## Calculated lattice parameter a and density of crystals of space group P3m1 that contain carbon

Calculations with rev-vdW-DF2, carried out in Quantum ESPRESSO 7.5, give the lattice parameter a and density of the 13 crystals of space group P3m1 that contain carbon listed below.

| crystal | a (Å) | density (g/cm³) |
|---|---|---|
| GeSn2C3 | 3.06 | 6.26 |
| Si3GeC2 | 3.04 | 3.61 |
| SiGe8C7 | 2.93 | 5.25 |
| Ti2Ge2SnC | 3.14 | 5.44 |
| Hf2Ge2SnC | 3.27 | 8.24 |
| Mo3Ge2Sn2C3 | 3.34 | 6.67 |
| B2TeC | 3.08 | 5.21 |
| Nb4Ge3Pb4C5 | 3.63 | 7.75 |
| VGeSnC | 3.14 | 5.88 |
| TiPbCO | 3.42 | 7.20 |
| Ge3Sn4Pb4C5 | 3.60 | 7.52 |
| NbSi5Ge3C3 | 3.02 | 4.56 |
| Zr2Ge2SnC | 3.30 | 5.83 |

Nb4Ge3Pb4C5 has the largest lattice parameter a in the table, 3.63 Å, and SiGe8C7 the smallest lattice parameter a, 2.93 Å. A tendency can be seen for the density to be higher in crystals whose lattice parameter a is larger. Against this trend, TiPbCO has a larger lattice parameter a than Hf2Ge2SnC (3.42 Å and 3.27 Å), but a density that is lower, 7.20 g/cm³ as opposed to 8.24 g/cm³. Averaged over the 3 crystals that contain lead, the lattice parameter a is 3.55 Å. For the remaining crystals the mean is 3.13 Å. Close in lattice parameter a (3.06 Å and 3.04 Å), the crystals GeSn2C3 and Si3GeC2 are far apart in density, at 6.26 g/cm³ and 3.61 g/cm³. No single direction holds for the lattice parameter a along Ti2Ge2SnC 3.14 Å, Zr2Ge2SnC 3.30 Å, Hf2Ge2SnC 3.27 Å, although only one element changes down its group.